Density of states near the Fermi level, distance to the site's neighbours and change in volume per atom of point defects in crystals that contain silicon

Listed below are 14 point defects in crystals that contain silicon together with their density of states near the Fermi level, distance to the site's neighbours and change in volume per atom, as obtained from calculations with PBE in VASP.

| crystal | crystal structure | defect | DOS within 0.4 eV of the Fermi level (states/eV per atom) | mean distance to neighbours (Å) | change in volume (%) |
|---|---|---|---|---|---|
| ZrHfTi2Si4 | Pm | 25% In | 0.51 | 2.82 | 8.887 |
| CoSi2 | fluorite | 25% Ge | 0.41 | 2.38 | 4.304 |
| Ta2Si3C5 | R3m | As-doped, cell of 30 atoms | 0.23 | 2.39 | 4.053 |
| Ti2NiPtSi4 | Pm | 6.25% Bi | 0.53 | 2.84 | 3.444 |
| PdRuSi4 | R-3m | In-doped, cell of 24 atoms | 0.39 | 2.80 | 2.878 |
| CoNi2Si6 | P-3m1 | 25% Cu | 0.25 | 2.41 | 2.241 |
| Pt3IrSi4 | Pm | 25% Ga | 0.20 | 2.65 | 2.040 |
| TiWSi2 | P-6m2 | 25% Ga | 0.59 | 2.85 | 1.540 |
| Si2C | C2/m | 6.25% As | 0.19 | 2.15 | 1.379 |
| TiSi2 | Cmcm | 6.25% Ga, +1.5% biaxial strain in the (010) plane | 0.30 | 2.65 | 0.342 |
| Pt4Si3Ge | Pm | 16.7% Zn | 0.24 | 2.70 | -0.142 |
| IrSi | Pnma | Al-doped, cell of 32 atoms | 0.37 | 2.60 | -0.158 |
| SrNbRu2Si2 | P4mm | Ti-doped, cell of 24 atoms | 0.71 | 2.81 | -0.251 |
| LaSi | Cmcm | 6.25% Zr | 0.70 | 3.38 | -1.963 |

- Crystals with a higher density of states near the Fermi level tend to have a larger distance to the site's neighbours as well, although the relation is not strict.
- The trend does not hold for all pairs. The density of states near the Fermi level of CoSi2 with 25% Ge is higher than that of Pt4Si3Ge with 16.7% Zn (0.41 states/eV per atom against 0.24 states/eV per atom), but its distance to the site's neighbours is smaller (2.38 Å against 2.70 Å).
- The crystals Ti-doped SrNbRu2Si2 and Si2C with 6.25% As mark the two ends of the range in density of states near the Fermi level, with 0.71 states/eV per atom and 0.19 states/eV per atom, respectively.